## Crystals that contain lanthanum: minimum direct gap, entropy at 298 K and linear thermal expansion coefficient at 300 K

Here we collect calculated values of the minimum direct gap, entropy at 298 K and linear thermal expansion coefficient at 300 K for 11 crystals that contain lanthanum. Every value comes from PBEsol calculations run in VASP.

```
crystal	structure	minimum direct gap (eV)	entropy at 298 K (J/(K·mol of atoms))	linear thermal expansion at 300 K (×10⁻⁶/K)
RbLaSe2	R-3m	2.47	44	16.1
LaLuV2O8	I-4m2	2.93	21	3.6
LaVO4	I4_1/amd	3.04	21	3.3
LaBr3	P6_3/m	3.22	43	19.1
La2O3	P-3m1	3.87	26	12.5
LaYNb2O8	C2	3.72	20	9.4
RbLaS2	R-3m	2.71	38	14.8
La2SeO2	P-3m1	2.49	29	9.5
La2SO2	P-3m1	3.17	26	9.0
RbLaO2	R-3m	3.35	32	13.6
LaYV2O8	I-4m2	2.98	20	3.6
```

- Consider RbLaO2 32 J/(K·mol of atoms), RbLaS2 38 J/(K·mol of atoms), RbLaSe2 44 J/(K·mol of atoms). Here a single element moves down its group, and with each step the entropy at 298 K becomes larger.
- There is a tendency, rather than a strict rule, for a larger linear thermal expansion coefficient at 300 K to accompany a higher entropy at 298 K.
- Compare LaYNb2O8 with LaLuV2O8. The linear thermal expansion coefficient at 300 K is 9.4 ×10⁻⁶/K for LaYNb2O8 and 3.6 ×10⁻⁶/K for LaLuV2O8, so LaYNb2O8 has the larger linear thermal expansion coefficient at 300 K, but its entropy at 298 K is lower: 20 J/(K·mol of atoms) against 21 J/(K·mol of atoms).
- Averaged over the 8 crystals that contain oxygen, the entropy at 298 K is 24 J/(K·mol of atoms). For the remaining crystals it is 42 J/(K·mol of atoms).